Crystals of space group R3: minimum direct gaps

The table lists the minimum direct gaps of 14 crystals of space group R3, calculated with HSE03 in VASP. A relaxation with PBEsol provides the crystal structures used here. Unlike the other columns, the mean atomic mass follows directly from the formula.

\begin{tabular}{lrr}
\hline
crystal & mean atomic mass (u) & minimum direct gap (eV) \\
\hline
Al2Te3 & 87 & 1.246 \\
Al2Se3 & 58 & 1.940 \\
InNi2SbO6 & 45 & 2.421 \\
ScAlBi2O6 & 59 & 2.524 \\
Al2S3 & 30 & 2.925 \\
AlGaIn2O6 & 42 & 3.751 \\
VBe2BO6 & 18 & 4.260 \\
ScAlIn2O6 & 40 & 4.381 \\
Lu2AlGaO6 & 54 & 5.318 \\
ScAlGa2O6 & 31 & 5.638 \\
Sc2AlGaO6 & 28 & 5.887 \\
Y2ScAlO6 & 35 & 6.094 \\
LuAl3O6 & 35 & 6.656 \\
ScAl3O6 & 22 & 6.902 \\
\hline
\end{tabular}

Al2Te3 shows the smallest minimum direct gap, 1.246 eV, and ScAl3O6 the largest, 6.902 eV. In most pairs of crystals, the one with the larger minimum direct gap has the lower mean atomic mass. LuAl3O6 and VBe2BO6 go against this tendency: LuAl3O6 has the larger minimum direct gap (6.656 eV against 4.260 eV), yet its mean atomic mass is higher (35 u against 18 u). A further counterexample comes from Lu2AlGaO6 and Al2S3. The minimum direct gap of Lu2AlGaO6 (5.318 eV) exceeds that of Al2S3 (2.925 eV), yet Lu2AlGaO6 has a mean atomic mass of 54 u, which is higher than the 30 u of Al2S3. Along Al2S3 2.925 eV, Al2Se3 1.940 eV, Al2Te3 1.246 eV, one element descends its group and the minimum direct gap falls step by step. Of the crystals, 11 contain oxygen. Their mean minimum direct gap is 4.894 eV, compared with 2.037 eV for the rest.